Calculated values of formation energy and density of states near the Fermi level are given for 12 crystals of two elements. All calculations were carried out in SIESTA 5.4.2 at the AM05 level.

| crystal | structure | formation energy (eV/atom) | DOS within 0.2 eV of the Fermi level (states/eV per atom) |
|---|---|---|---|
| CdSe | rock salt | -0.4889 | 0.31 |
| Al3Ni2 | R-3m | -0.3336 | 0.39 |
| TiMo7 | P2/m | -0.0757 | 0.53 |
| VC | rock salt | -0.5419 | 0.54 |
| NbMo | CsCl type | -0.1241 | 0.58 |
| Ba3N | P6_3/mcm | -0.4556 | 0.59 |
| TaMo | CsCl type | -0.1881 | 0.60 |
| Fe2Pt | P-3m1 | 0.0310 | 1.14 |
| FeNi2 | cubic Laves | 0.1258 | 1.25 |
| NiPt | CsCl type | 0.0175 | 1.65 |
| SrLa | CsCl type | 0.1793 | 1.66 |
| Pd2Pt | P-3m1 | -0.0176 | 1.91 |

Crystals with a higher density of states near the Fermi level tend to have a higher formation energy as well. An exception to this tendency is Ba3N: its density of states near the Fermi level is higher than that of TiMo7 (0.59 states/eV per atom against 0.53 states/eV per atom), yet its formation energy is lower (-0.4556 eV/atom against -0.0757 eV/atom). A mean formation energy of 0.0103 eV/atom is obtained for the 3 crystals that contain platinum, compared with -0.2114 eV/atom for the others.